Here I have collected bulk modulus and Young's modulus for 19 crystals that contain carbon. All values were calculated with PET-OMat-S, using UPET.

```
crystal      structure  bulk modulus (GPa)  Young's modulus (GPa)
Lu2Sc6CN         Fm-3m                77.7                     78
Mn9Cu3CN2        P-3m1                61.5                     81
LaC2            I4/mmm                90.0                     82
VSbC2           P6_3mc               107.9                    103
Hf3SnC4          P-43m               136.7                    108
ZrHfInC          P-6m2               116.5                    193
Zr4Al2CN         P-3m1               123.3                    202
HfTa2Si9C12       P31m               190.3                    208
Hf2SiC3             Cm               186.2                    258
Ta2Nb2CN3       P4/mmm               297.2                    265
WMoC               R3m               281.4                    290
SiSnC2           I-42d               161.1                    293
NbV2C             Cmcm               247.4                    347
Zr4CN3            C2/m               232.5                    354
Ti2CrC2N          I4mm               247.5                    377
Zr3TaC4          Pm-3m               238.6                    416
HfTi2MoC4         P2/m               264.6                    448
CrMoCN            P3m1               302.0                    483
NbW2C2N           P3m1               351.8                    587
```

- The bulk modulus is highest for NbW2C2N, with 351.8 GPa, and lowest for Mn9Cu3CN2, with 61.5 GPa.
- Crystals with a higher bulk modulus tend to have a higher Young's modulus as well, though not in every case.
- Compare Ta2Nb2CN3 and Zr3TaC4: bulk modulus 297.2 GPa and 238.6 GPa, Young's modulus 265 GPa and 416 GPa. Here the crystal with the higher bulk modulus has the lower Young's modulus, against the trend.
- The bulk modulus hardly separates Ta2Nb2CN3 (297.2 GPa) from CrMoCN (302.0 GPa), while the Young's modulus does: 265 GPa compared with 483 GPa.